The table below gives the mean nearest-neighbour distance, formation energy and density of 16 crystals of space group C2/m that contain tungsten, calculated with PET-OMAD-S in UPET. The mean atomic mass is not a calculated result but follows from the formula.

```
crystal    mean nearest-neighbour distance (Å)  formation energy (eV/atom)  mean atomic mass (u)  density (g/cm³)
NbW6                                    2.7242                       −0.02                 170.8            17.81
TaNbW2                                  2.7773                       −0.03                 160.4            16.12
W3Mo2                                   2.7208                        0.00                 148.7            15.86
TiTa2W                                  2.7793                        0.01                 148.4            14.79
Ta2WMo2                                 2.7318                       −0.08                 147.5            15.10
NbW2Mo                                  2.7372                       −0.04                 139.1            14.45
Ti2W3                                   2.6915                       −0.05                 129.5            13.76
Hf2W5N7                                 2.1457                       −0.57                  98.2            15.55
HfTa2W2C5                               2.1754                       −0.44                  96.8            14.78
Ta4WC5                                  2.1871                       −0.51                  96.8            14.86
TaWSi2Ge2                               2.6790                       −0.28                  94.4            10.71
Ta2NbW2C5                               2.1682                       −0.33                  88.3            13.70
HfW2SnS8                                2.4307                       −0.75                  76.8             6.15
VW2Si4Ge2                               2.5790                       −0.34                  75.1             9.16
TaAl6W                                  2.6839                       −0.22                  65.8             7.21
NbWSi4                                  2.6292                       −0.51                  64.8             7.75
```

The mean nearest-neighbour distances and formation energies broadly rise together: crystals with a larger mean nearest-neighbour distance mostly show a higher formation energy. The tendency does not hold for NbWSi4 and Ta2NbW2C5. Here the crystal with the larger mean nearest-neighbour distance, NbWSi4 (2.6292 Å against 2.1682 Å), has the lower formation energy (−0.51 eV/atom against −0.33 eV/atom). Of the crystals listed, TiTa2W has the largest mean nearest-neighbour distance (2.7793 Å) and Hf2W5N7 the smallest mean nearest-neighbour distance (2.1457 Å).

Whether every crystal listed here can actually be made is not established by these calculations. Some are known only on paper.